**Crystals of space group P3m1: formation energy and mean nearest-neighbour distance**

I ran 6 crystals of space group P3m1 through SIESTA 5.4.2 at the vdW-DF-C09 level. The table gives their formation energy and mean nearest-neighbour distance.

```
crystal    formation energy (eV/atom)  mean nearest-neighbour distance (Å)
Ge3C                           0.5980                                 2.15
Sn3C                           0.5444                                 2.38
Si3C                           0.2921                                 2.04
Ag9Au5                        -0.0234                                 2.88
Ga6AsP5                       -0.3518                                 2.39
Mo2TeSe2S                     -0.6330                                 2.54
```

Crystals with a larger mean nearest-neighbour distance mostly have a lower formation energy. It's a tendency, not a rule. Compare Ge3C with Si3C. Ge3C has a larger mean nearest-neighbour distance (2.15 Å against 2.04 Å). Its formation energy, though, is higher: 0.5980 eV/atom against 0.2921 eV/atom. The mean nearest-neighbour distance is almost equal for Sn3C (2.38 Å) and Ga6AsP5 (2.39 Å). The formation energy is not. It is 0.5444 eV/atom for Sn3C and -0.3518 eV/atom for Ga6AsP5. Of all these crystals, Ge3C has the highest formation energy and Mo2TeSe2S the lowest. The values are 0.5980 eV/atom and -0.6330 eV/atom.